Here we gather the calculated density of states near the Fermi level and work function of 8 films with (001) faces. Every value was obtained with RPBE using GPAW. Before these calculations, the crystal structures had been relaxed with a different method, namely PBEsol.

| crystal | crystal structure | film | DOS within 0.2 eV of the Fermi level (states/eV per atom) | work function (eV) |
|---|---|---|---|---|
| Co(001) | fcc | 19.1 Å | 1.122 | 3.77 |
| NbPt2(001) | Immm | 8.5 Å | 1.110 | 5.04 |
| CoB(001) | Pnma | 7.8 Å | 0.701 | 4.68 |
| GaAlP2(001) | Pmmn | 21.6 Å | 0.376 | 4.77 |
| Al2Cu(001) | Immm | 4.1 Å | 0.373 | 4.33 |
| HfN(001) | rock salt | 11.3 Å | 0.309 | 2.15 |
| Au(001) | fcc | 6.1 Å | 0.304 | 4.95 |
| BeAu(001) | P2_13 | 11.6 Å | 0.195 | 4.01 |

The density of states near the Fermi level does not appear to follow the work function in any clear way for these crystals. The work function ranges from 2.15 eV for HfN(001) up to 5.04 eV for NbPt2(001), so these two crystals mark the smallest and the largest work function in the table. NbPt2(001) and Au(001) have nearly the same work function, 5.04 eV and 4.95 eV, yet their density of states near the Fermi level differs clearly, at 1.110 states/eV per atom and 0.304 states/eV per atom respectively.